Calculated values of Drude plasma energy, volume per atom, basal-plane product of resistivity and mean free path and density for elemental crystals

I ran PBE+rVV10L calculations in VASP for 6 elemental crystals, and the table gives the Drude plasma energy, volume per atom, basal-plane product of resistivity and mean free path and density that came out of them.

```
crystal  Drude plasma energy (eV)  volume per atom (Å³)  basal-plane product of resistivity and mean free path (×10⁻¹⁶ Ω m²)  density (g/cm³)
Ru                          8.744                  13.6                                                                 5.18            12.38
Os                          8.380                  14.2                                                                 6.49            22.25
Re                          7.527                  14.9                                                                 7.10            20.80
Ag                          8.991                  17.5                                                                 8.25            10.26
Mg                          7.714                  22.8                                                                 9.78             1.77
Y                           3.994                  32.3                                                                14.91             4.57
```

The basal-plane product of resistivity and mean free path ranges from 5.18 ×10⁻¹⁶ Ω m² for Ru to 14.91 ×10⁻¹⁶ Ω m² for Y. Ordering the table by basal-plane product of resistivity and mean free path orders it by volume per atom as well, with every crystal in the same position.